# Computed band gaps of crystals of 5 elements

For 6 crystals of 5 elements, I calculated the band gaps with PBE+SOC in SIESTA 5.4.2, and the results are in the table below. The crystal structures were relaxed with PBEsol before these calculations. The mean atomic mass in the table is not a calculated result. It follows directly from the formula.

```
crystal,mean atomic mass (u),band gap (eV)
CsRbGeI5Br (Imm2),111.71,0.000
CsRbPbI5Br (Imm2),126.66,0.000
Sn3Pb3TeSe2S3 (Cm),113.29,0.147
Ga5InSb2AsP3 (Pm),72.90,0.330
Ga5InSbAs2P3 (Pm),69.00,0.345
YAlGaInN4 (Cm),44.56,1.309
```

Taking the 3 crystals that contain indium, the mean band gap is 0.661 eV, against 0.049 eV for the rest. Crystals with a larger band gap mostly have a lower mean atomic mass, though not in every case. Sn3Pb3TeSe2S3 and CsRbGeI5Br go the other way. The band gap is 0.147 eV for Sn3Pb3TeSe2S3 and 0.000 eV for CsRbGeI5Br, so larger for Sn3Pb3TeSe2S3, but the mean atomic mass of Sn3Pb3TeSe2S3 is higher, 113.29 u against 111.71 u.